This table holds calculated maximum atomic spin moment, formation energy and degree of spin polarisation near the Fermi level for 8 crystals that contain carbon. The method was PBE, run in VASP 6.6.1. Bear in mind that the mean atomic mass is not a computed value. The formula fixes it.

```
crystal            max. spin moment of an atom (μB)  formation energy (eV/atom)  mean atomic mass (u)  degree of spin polarisation (%)
Cd2Co6CN (P4/mmm)                               1.1                        0.07                 60.44                            47.43
HfCrCN (P4/mmm)                                 2.4                       -0.73                 64.13                            46.12
FeBC (P6_3mc)                                   2.5                        0.04                 26.22                            26.48
Co3PbC (Pm-3m)                                  0.7                        0.24                 79.20                            22.24
Mn4AlInC2 (P-6m2)                               2.2                       -0.12                 48.20                            20.90
CoCuC2 (Amm2)                                   0.9                        0.73                 36.63                            15.84
Sc6Cr2CN (Fm-3m)                                3.7                       -0.32                 39.97                            14.99
Cr3NiC4 (Pmmm)                                  1.5                        0.31                 32.84                             3.07
```

- On the whole, a crystal with a higher formation energy has a smaller maximum atomic spin moment. This is a tendency, not a law.
- FeBC and HfCrCN break the pattern. With 0.04 eV/atom against -0.73 eV/atom, FeBC has the higher formation energy. Its maximum atomic spin moment of 2.5 μB is larger than the 2.4 μB of HfCrCN.
- The mean formation energy is -0.33 eV/atom for the 3 crystals that contain nitrogen, and 0.24 eV/atom for the rest.

Bear in mind that some of these crystals exist only on paper. Calculations of this kind cannot show which ones can be made.